# Table: surface energy, minimum direct gap, mean nearest-neighbour distance and electron affinity of films with (110) faces that contain selenium

Below are the surface energy, minimum direct gap, mean nearest-neighbour distance and electron affinity of 10 films with (110) faces that contain selenium. None of these values is measured: each was calculated with PBEsol, using GPAW.

```
crystal	crystal structure	film	surface energy (J/m²)	minimum direct gap (eV)	mean nearest-neighbour distance (Å)	electron affinity (eV)
LiGaSe2(110)	I-42d	10.4 Å	0.457	2.3	2.41	3.727
CaSe(110)	rock salt	12.5 Å	0.869	1.9	2.87	2.658
SrSe(110)	rock salt	15.4 Å	0.796	1.8	3.04	2.365
CsKSe(110)	half-Heusler	8.5 Å	0.200	1.7	3.36	1.788
GeSe2(110)	I-42d	8.2 Å	0.526	1.5	2.30	4.583
InAgSe2(110)	I-42d	6.4 Å	0.328	1.3	2.55	4.397
GaInTl2Se4(110)	P2/m	6.8 Å	0.211	1.3	2.63	4.249
SnSe2(110)	I-42d	8.2 Å	0.525	1.1	2.48	4.807
Sn2SeS3(110)	Imm2	10.5 Å	0.354	0.7	2.55	5.217
LiAsSe2(110)	C2/m	10.9 Å	0.170	0.5	2.46	4.608
```

If the crystals are compared in pairs, the one with the larger electron affinity usually has the smaller minimum direct gap. LiGaSe2(110) and CsKSe(110) go against this tendency. The electron affinity is larger for LiGaSe2(110) (3.727 eV) than for CsKSe(110) (1.788 eV), whereas the minimum direct gap of LiGaSe2(110), 2.3 eV, is larger than that of CsKSe(110), 1.7 eV.

With an electron affinity of 4.583 eV, GeSe2(110) is very close to LiAsSe2(110) (4.608 eV), but the minimum direct gap differs markedly between the two (1.5 eV against 0.5 eV). The minimum direct gap ranges from 0.5 eV for LiAsSe2(110) to 2.3 eV for LiGaSe2(110).